The band gap, electron affinity and ionisation energy of 9 films that contain selenium were calculated with HSE06@PBE. The program was GPAW. The results are in the table. Before these calculations, the structures had been relaxed with PBEsol.

| crystal | crystal structure | film | band gap (eV) | electron affinity (eV) | ionisation energy (eV) |
|---|---|---|---|---|---|
| Hf2SeO3(100) | – | 10 Å, Se at the surface | 1.73 | 4.402 | 6.14 |
| SnPb2TeSe2(010) | Imm2 | 9.3 Å | 0.73 | 3.637 | 4.37 |
| GePbSeS(110) | Pmn2_1 | 7.6 Å | 1.05 | 3.397 | 4.45 |
| Zn5Te4Se(100) | I-4 | 18.9 Å | 2.01 | 3.732 | 5.75 |
| Zn2SeS(11-20) | R3m | 5.8 Å | 3.14 | 3.401 | 6.54 |
| MgCd2Se3(100) | I-4m2 | 6.4 Å | 2.60 | 3.694 | 6.29 |
| LaBiSe2O(101) | P4/nmm | 7.9 Å | 0.83 | 3.984 | 4.81 |
| MgSe(11-20) | wurtzite | 6.3 Å | 3.78 | 2.990 | 6.77 |
| Zn3SeS2(100) | Imm2 | 9.6 Å | 3.36 | 3.303 | 6.66 |

The band gap ranges from 0.73 eV for SnPb2TeSe2(010) to 3.78 eV for MgSe(11-20). As a rule, the ionisation energy is higher in the crystals whose band gap is larger. The rule is not strict. Compare GePbSeS(110) and LaBiSe2O(101). The band gap is larger for GePbSeS(110), 1.05 eV against 0.83 eV. Still, the ionisation energy of GePbSeS(110) is lower, 4.45 eV against 4.81 eV. Take the 3 crystals that contain zinc. Their band gap is 2.84 eV on average. The remaining crystals average 1.79 eV.